# The outward shift of the neighbours and maximum shift of a host atom of point defects in crystals that contain tellurium as calculated

Here we gather the calculated outward shift of the neighbours and maximum shift of a host atom of 15 point defects in crystals that contain tellurium. Every value was obtained with Stillinger-Weber using LAMMPS.

```
crystal,crystal structure,defect,mean outward shift of neighbours (Å),max. shift of a host atom (Å)
Hg4Te3S,Pmm2,"Te-on-S antisite, cell of 32 atoms",0.20,0.22
ZnCd3Te2Se2,P3m1,"Cd-on-Se antisite (next to 3 Cd and 1 Zn), cell of 32 atoms",0.14,0.15
Zn4Te3Se,Amm2,"Te-on-Se antisite, cell of 32 atoms",0.13,0.13
Zn3CdHg3Te7,R3m,"Hg-on-Zn antisite (site 3 of 3), cell of 42 atoms",0.12,0.13
ZnCd2Te2S,P3m1,"Te-on-Cd antisite (next to 3 S and 1 Te), cell of 24 atoms",0.10,0.18
Cd2HgTe2Se,P3m1,"Cd-on-Hg antisite, cell of 24 atoms",0.00,0.01
Cd4Te2SeS,R3m,"S-on-Se antisite, cell of 32 atoms",-0.06,0.07
Zn6TeSe3S2,P3m1,"S-on-Se antisite (site 1 of 3), cell of 36 atoms",-0.07,0.10
Hg2TeS,P-4m2,"Hg vacancy, −0.5% biaxial strain in the (001) plane, cell of 31 atoms",-0.12,0.51
Cd3HgTe2SeS,Cm,"Hg vacancy, cell of 31 atoms",-0.14,0.42
HgZnTe2,P6_3mc,"Zn vacancy, cell of 31 atoms",-0.31,1.01
Zn4HgTe5,R3m,"Zn vacancy (site 4 of 4), cell of 29 atoms",-0.40,0.44
Zn2Hg3Te4Se,R3m,"Zn vacancy (next to 4 Te), cell of 29 atoms",-0.41,0.58
HgCdTe2,R3m,"Hg vacancy (site 2 of 2), cell of 31 atoms",-0.58,0.60
CdHg3Te4,P-43m,"Hg vacancy, cell of 31 atoms",-0.58,0.58
```

- If we order the crystals by maximum shift of a host atom, we see that those with a larger maximum shift of a host atom mostly have a smaller outward shift of the neighbours, though not in every case.
- A counterexample is provided by the Te-on-S antisite in Hg4Te3S, whose maximum shift of a host atom of 0.22 Å is larger than the 0.07 Å of the S-on-Se antisite in Cd4Te2SeS, while its outward shift of the neighbours (0.20 Å) is nevertheless larger than the −0.06 Å of the S-on-Se antisite in Cd4Te2SeS.
- The Cd-on-Se antisite in ZnCd3Te2Se2 and the Cd-on-Hg antisite in Cd2HgTe2Se also do not follow the pattern, since the Cd-on-Se antisite in ZnCd3Te2Se2 has the larger maximum shift of a host atom of the two, 0.15 Å to 0.01 Å, while its outward shift of the neighbours of 0.14 Å is larger than the 0.00 Å of the Cd-on-Hg antisite in Cd2HgTe2Se.
- If we separate out the 10 crystals that contain mercury, their mean outward shift of the neighbours is −0.22 Å, while the others average 0.05 Å.